Calculated substitution energy, change in volume per atom and distance to the site's neighbours of zirconium-doped crystals

Listed below are the substitution energy, change in volume per atom and distance to the site's neighbours of 8 zirconium-doped crystals, as calculated with PBE using Quantum ESPRESSO 7.5.

| crystal | crystal structure | defect | substitution energy (eV) | change in volume (%) | mean distance to neighbours (Å) |
|---|---|---|---|---|---|
| YAl2N3 | P-3m1 | Zr-doped, cell of 24 atoms | −1.2 | 3.01 | 2.212 |
| Hf2SiGeO8 | I-4 | Zr-doped, cell of 24 atoms | 0.3 | 0.29 | 2.228 |
| TiFeSb | half-Heusler | Zr-doped, cell of 24 atoms | −0.1 | 1.39 | 2.644 |
| Ta | bcc | Zr-doped, cell of 32 atoms | 0.5 | 0.61 | 2.922 |
| TaB2 | P6/mmm | Zr-doped, +0.75% biaxial strain in the (0001) plane, cell of 24 atoms | −1.2 | 0.79 | 2.471 |
| HfC | rock salt | Zr-doped, cell of 32 atoms | 0.1 | 0.23 | 2.339 |
| InCuSeS | P3m1 | Zr-doped, cell of 36 atoms | −1.2 | 0.84 | 2.496 |
| YTaO4 | P2/c | Zr-doped, cell of 24 atoms | 2.5 | −2.08 | 2.294 |

The substitution energies and changes in volume per atom in the table are broadly anticorrelated: crystals with a higher substitution energy mostly show a smaller change in volume per atom. An exception to this trend is Zr-doped TiFeSb: its substitution energy is higher than that of Zr-doped TaB2 (−0.1 eV vs −1.2 eV), yet its change in volume per atom is larger (1.39 % vs 0.79 %). Another deviation is observed for Zr-doped Ta and Zr-doped HfC. The higher substitution energy is obtained for Zr-doped Ta (0.5 eV, against 0.1 eV for Zr-doped HfC), but the change in volume per atom of Zr-doped Ta, 0.61 %, is larger than the value of 0.23 % obtained for Zr-doped HfC.

The defects are neutral, and their energies refer to atoms exchanged with the pure elements.